For 17 crystals of space group P4/mmm that contain oxygen, we calculated the densities of states near the Fermi level with PBEsol in Quantum ESPRESSO 7.5, and the results are collected below. The crystal structures were relaxed beforehand with PBE. The mean atomic mass is not a calculated result. It follows directly from the chemical formula.

```
crystal    DOS within 0.2 eV of the Fermi level (states/eV per atom)  mean atomic mass (u)
CdHgO2                                                          0.18                  86.2
BaHf3O6                                                         0.53                  76.9
ZrNbPb2O6                                                       0.37                  69.5
Ba2TaSnO6                                                       0.09                  67.0
WSnO4                                                           0.64                  61.1
Sr2HfNbO6                                                       0.24                  54.3
BaSrRu2O6                                                       0.51                  52.3
La2TiRuO6                                                       0.27                  52.3
NaInO                                                           0.22                  51.3
BaSrNb2O6                                                       0.25                  50.7
SrHfTi2O6                                                       0.47                  45.8
Sr2ZrNbO6                                                       0.22                  45.5
LaYNi2O6                                                        0.24                  44.1
BaAl2SnO6                                                       0.26                  40.6
SrCoCO2                                                         0.67                  38.1
LaTiAl2O6                                                       0.25                  33.7
Ca2NbFeO6                                                       0.29                  32.5
```

The density of states near the Fermi level is highest for SrCoCO2 and lowest for Ba2TaSnO6, at 0.67 states/eV per atom and 0.09 states/eV per atom respectively. Set against each other, the mean atomic mass and the density of states near the Fermi level of these crystals show no clear connection. SrHfTi2O6 and Sr2ZrNbO6 have almost the same mean atomic mass (45.8 u and 45.5 u), but their density of states near the Fermi level differs clearly: 0.47 states/eV per atom against 0.22 states/eV per atom.

Bear in mind that such calculations cannot tell us whether each of these crystals can be made, and some exist only on paper.